Crystals of space group P-1 that contain oxygen: density, effective electron mass and lattice parameter b

We calculate the density, effective electron mass and lattice parameter b of 12 crystals of space group P-1 that contain oxygen. We use PBE and run the calculations in CP2K. The table below shows the results.

| crystal | density (g/cm³) | electron mass (mₑ) | b (Å) |
|---|---|---|---|
| VBi2SbO8 | 7.634 | 0.4 | 5.466 |
| LuGaAg2O4 | 7.592 | 0.4 | 6.577 |
| ZrHfSn2O8 | 6.812 | 0.4 | 5.850 |
| HfSiGeSnO8 | 6.736 | 0.3 | 5.516 |
| Zr2HfSnO8 | 6.484 | 0.5 | 5.868 |
| ZrHfTi2O8 | 5.816 | 1.0 | 5.657 |
| Si2GeSnO8 | 5.441 | 0.3 | 5.262 |
| Ba2NaCu2AgO4 | 5.091 | 1.0 | 6.455 |
| LaYH2O4 | 4.886 | 0.5 | 6.233 |
| Zr7P4O8 | 4.783 | 1.2 | 6.732 |
| Ba3Sn2B6O16 | 4.562 | 0.7 | 7.872 |
| CaAl2Ga2O7 | 3.540 | 0.4 | 7.971 |

Crystals with a larger lattice parameter b mostly have a lower density. An exception is LuGaAg2O4 against Si2GeSnO8. Its lattice parameter b is larger (6.577 Å against 5.262 Å), yet its density is higher (7.592 g/cm³ against 5.441 g/cm³). VBi2SbO8 has the highest density in the table, at 7.634 g/cm³. CaAl2Ga2O7 has the lowest, at 3.540 g/cm³.